**Maximum shift of a host atom and maximum atomic spin moment computed for point defects in crystals that contain sulfur**

The table lists maximum shift of a host atom and maximum atomic spin moment for 6 point defects in crystals that contain sulfur, calculated with PBE+D3(BJ) in the unnamed code.

\begin{tabular}{lrrrr}
\hline
crystal & crystal structure & defect & max. shift of a host atom (Å) & max. spin moment of an atom (μB) \\
\hline
AsPS3 & P2\_1/c & P-on-S antisite (site 2 of 3), cell of 40 atoms & 0.17 & 0.2 \\
VMoTeS3 & P3m1 & S-on-Mo antisite, cell of 24 atoms & 0.12 & 0.4 \\
VMoS4 & P-3m1 & V vacancy, cell of 47 atoms & 0.09 & 0.6 \\
VWS4 & Amm2 & S-on-W antisite, −3\% biaxial strain in the (10-10) plane, cell of 24 atoms & 0.07 & 0.4 \\
FeS & P4/nmm & S vacancy, cell of 31 atoms & 0.07 & 1.5 \\
VMoTe2S2 & P3m1 & V-on-Mo antisite, cell of 24 atoms & 0.06 & 0.6 \\
\hline
\end{tabular}

The maximum atomic spin moment and the maximum shift of a host atom tend to move in opposite directions across the table. The V vacancy in VMoS4 and the S-on-W antisite in VWS4 go against this: the V vacancy in VMoS4 has the larger maximum atomic spin moment (0.6 μB against 0.4 μB), yet its maximum shift of a host atom is larger, 0.09 Å against 0.07 Å. The maximum shift of a host atom is largest for the P-on-S antisite in AsPS3 at 0.17 Å and smallest for the V-on-Mo antisite in VMoTe2S2 at 0.06 Å.